### A comparison of density, maximum zone-centre phonon frequency without LO shift and volume per atom in crystals that contain tantalum

The table gives calculated values of the density, maximum zone-centre phonon frequency without LO shift and volume per atom for 10 crystals that contain tantalum. The calculations were done in SevenNet with SevenNet-0. It should be said that the mean atomic mass is taken from the formula and not from the calculations.

| crystal | structure | density (g/cm³) | max. phonon at Γ, no LO shift (cm⁻¹) | volume per atom (Å³) | mean atomic mass (u) |
|---|---|---|---|---|---|
| TaTeS | F-43m | 7.6 | 329 | 24.81 | 113.5 |
| TaNbW2 | P2/m | 15.6 | 197 | 17.13 | 160.4 |
| LaTaSn2O6 | Fm-3m | 6.7 | 801 | 16.26 | 65.3 |
| TaNbV2O10 | Pm | 4.7 | 909 | 13.49 | 38.3 |
| RbLiTa2O6 | Amm2 | 7.0 | 833 | 13.12 | 55.0 |
| Na2TaNbO6 | R3 | 5.6 | 899 | 12.39 | 41.6 |
| Hf2TaVO8 | Cmm2 | 8.1 | 746 | 12.19 | 59.7 |
| Ta2VN3 | P-62m | 11.3 | 622 | 11.18 | 75.8 |
| TaInSi2O8 | I-4m2 | 6.1 | 979 | 10.94 | 40.0 |
| TaRuO4 | P2_1/c | 9.1 | 690 | 10.52 | 57.7 |

The maximum zone-centre phonon frequency without LO shift and the mean atomic mass tend to move in opposite directions, so a higher maximum zone-centre phonon frequency without LO shift usually comes with a lower mean atomic mass. LaTaSn2O6 and TaRuO4 go against this tendency. LaTaSn2O6 has the higher maximum zone-centre phonon frequency without LO shift of the two (801 cm⁻¹ against 690 cm⁻¹), but its mean atomic mass (65.3 u) is higher than that of TaRuO4 (57.7 u). Looking at the maximum zone-centre phonon frequency without LO shift, the two ends of the range are TaInSi2O8 with 979 cm⁻¹ and TaNbW2 with 197 cm⁻¹. The 7 crystals that contain oxygen have a mean maximum zone-centre phonon frequency without LO shift of 837 cm⁻¹, while the others have a mean maximum zone-centre phonon frequency without LO shift of 383 cm⁻¹.